All distance to the site's neighbours, substitution energy and change in volume per atom values in the following table come from SevenNet-l3i5 calculations in SevenNet 0.13.0. The table covers 8 point defects in crystals that contain selenium.

```
crystal	crystal structure	defect	mean distance to neighbours (Å)	substitution energy (eV)	change in volume (%)
SnPb2Se3	P-3m1	Au-doped, cell of 24 atoms	2.94	1.4	-2.7
Li2Se	antifluorite	I-doped, cell of 48 atoms	2.88	0.7	1.4
Cd6SeS5	P3m1	Bi-doped, cell of 36 atoms	2.81	1.2	1.3
Ge4Te3Se	Pm	Sb-doped, cell of 32 atoms	2.76	0.9	1.1
Mg4TeSe3	R3m	As-doped, −3% biaxial strain in the (0001) plane, cell of 32 atoms	2.48	1.8	0.1
Zn2CdSeS2	P3m1	Li-doped, cell of 24 atoms	2.44	-0.7	-2.3
Mg2Zn2Se3S	P3m1	P-doped, cell of 32 atoms	2.43	2.3	0.9
CuAg2PSe4	I-4	Ge-doped, cell of 40 atoms	2.42	-0.6	0.8
```

The highest substitution energy in the table belongs to P-doped Mg2Zn2Se3S (2.3 eV), the lowest to Li-doped Zn2CdSeS2 (-0.7 eV). Sorting the table by distance to the site's neighbours does not bring the substitution energy values into any recognizable order. Compare P-doped Mg2Zn2Se3S and Ge-doped CuAg2PSe4: almost equal in distance to the site's neighbours, at 2.43 Å and 2.42 Å, yet far apart in substitution energy, at 2.3 eV and -0.6 eV. All defects here are neutral. Their energies refer to atoms exchanged with the pure elements.